## Minimum optical phonon frequency, lattice parameter b, bulk modulus and heat capacity at 300 K across crystals of space group P2_1/c

Here we report the minimum optical phonon frequency, lattice parameter b, bulk modulus and heat capacity at 300 K for 6 crystals of space group P2_1/c, all calculated with PBEsol using Quantum ESPRESSO.

| crystal | min. optical phonon at Γ (cm⁻¹) | b (Å) | bulk modulus (GPa) | isobaric heat capacity at 300 K (J/(K·mol of atoms)) |
|---|---|---|---|---|
| RuP4 | 186 | 4.66 | 165.16 | 20.3 |
| OsP4 | 144 | 4.67 | 180.62 | 20.2 |
| TiO2 | 138 | 4.86 | 198.39 | 18.1 |
| CdP4 | 32 | 5.12 | 64.78 | 21.8 |
| ZrO2 | 107 | 5.21 | 182.31 | 19.0 |
| HfSe2 | 54 | 6.67 | 58.44 | 24.0 |

Sorting the crystals by bulk modulus gives exactly the reverse of their order by heat capacity at 300 K, without exception. The bulk modulus ranges from 58.44 GPa for HfSe2 to 198.39 GPa for TiO2.